Here we have 11 crystals of two elements. Their Fermi velocity and density of states near the Fermi level were computed with revPBE, using FLEUR. The structures used here had already been relaxed with PBEsol. The formula alone gives the mean atomic mass, so that column does not depend on the calculations.

```
crystal               mean Fermi velocity (×10⁵ m/s)  DOS within 0.2 eV of the Fermi level (states/eV per atom)  mean atomic mass (u)
ScI2 (fluorite)                                 1.49                                                      1.833                   100
CoCu (Pmmn)                                     3.14                                                      0.863                    61
CoCu3 (Cmmm)                                    4.10                                                      0.659                    62
Ti2Pd (I4/mmm)                                  4.23                                                      0.618                    67
VIr3 (Cu3Au type)                               4.70                                                      0.550                   157
Al3Ag (Cu3Au type)                             12.93                                                      0.341                    47
ZrN (rock salt)                                10.31                                                      0.327                    53
ZrRu (CsCl type)                                7.00                                                      0.306                    96
Al2Au (antifluorite)                           10.89                                                      0.303                    84
LiZn (CsCl type)                               10.54                                                      0.303                    36
NbB (Cmcm)                                      5.97                                                      0.234                    52
```

For most of these crystals, a higher Fermi velocity goes along with a lower density of states near the Fermi level. Look at Al3Ag and NbB to see that the rule is not strict: Al3Ag has a higher Fermi velocity (12.93 ×10⁵ m/s against 5.97 ×10⁵ m/s), but a higher density of states near the Fermi level (0.341 states/eV per atom against 0.234 states/eV per atom). The Fermi velocity runs from 1.49 ×10⁵ m/s for ScI2 up to 12.93 ×10⁵ m/s for Al3Ag.